Minimum direct gap, mean nearest-neighbour distance and effective electron mass, crystals that contain tin

The table lists minimum direct gap, mean nearest-neighbour distance and effective electron mass for 9 crystals that contain tin. All values are calculated with LDA in CP2K.

```
crystal     structure  minimum direct gap (eV)  mean nearest-neighbour distance (Å)  electron mass (mₑ)
Si5Sn            Imm2                      0.6                                2.362               0.257
ZrSnSe4           I-4                      1.0                                2.524               0.675
SnO2           rutile                      1.1                                2.038               0.180
ZrSnSe2S2        P3m1                      1.1                                2.591               0.450
Zn2Sn2SeS3       P3m1                      1.1                                2.429               0.428
In4SiSnO10       Amm2                      1.6                                1.955               0.225
MgZn2SnO4          Cm                      1.7                                1.994               0.224
MgSnO2           Aem2                      1.8                                2.015               0.371
MgSn3C4N8        R-3m                      1.9                                1.521               0.538
```

The largest mean nearest-neighbour distance belongs to ZrSnSe2S2 at 2.591 Å, the smallest mean nearest-neighbour distance to MgSn3C4N8 at 1.521 Å. On the whole, the larger the mean nearest-neighbour distance, the smaller the minimum direct gap. ZrSnSe2S2 and Si5Sn go against this. ZrSnSe2S2 has the larger mean nearest-neighbour distance (2.591 Å against 2.362 Å) but a larger minimum direct gap (1.1 eV against 0.6 eV). For SnO2 and MgSnO2, mean nearest-neighbour distance is nearly equal at 2.038 Å and 2.015 Å, yet minimum direct gap is 1.1 eV and 1.8 eV.